Calculated mean nearest-neighbour distance, ionisation energy, layer spacing and electron affinity for sheets that contain iodine

Values of mean nearest-neighbour distance, ionisation energy, layer spacing and electron affinity for 6 sheets that contain iodine are given below. They were computed with SIESTA 5.4.2 using LDA.

```
crystal	form	mean nearest-neighbour distance (Å)	ionisation energy (eV)	layer spacing (Å)	electron affinity (eV)
MgI2	2 layers	2.9011	6.442	6.71	2.944
YIO	2 layers	2.5769	6.383	8.96	3.044
PbI2	2 layers	3.1969	6.317	6.81	3.955
CdI2	parallel, I over I	2.9532	6.306	7.50	3.989
ZrIN	2 layers	2.3927	5.760	9.16	4.658
HfIN	2 layers	2.4155	5.027	10.32	4.296
```

- Mean nearest-neighbour distance: maximum 3.1969 Å for PbI2, minimum 2.3927 Å for ZrIN.
- Layer spacing and mean nearest-neighbour distance tend to move in opposite directions across the table.
- PbI2 departs from the tendency relative to MgI2: layer spacing 6.81 Å against 6.71 Å, mean nearest-neighbour distance 3.1969 Å against 2.9011 Å. Its mean nearest-neighbour distance is thus larger although its layer spacing is larger.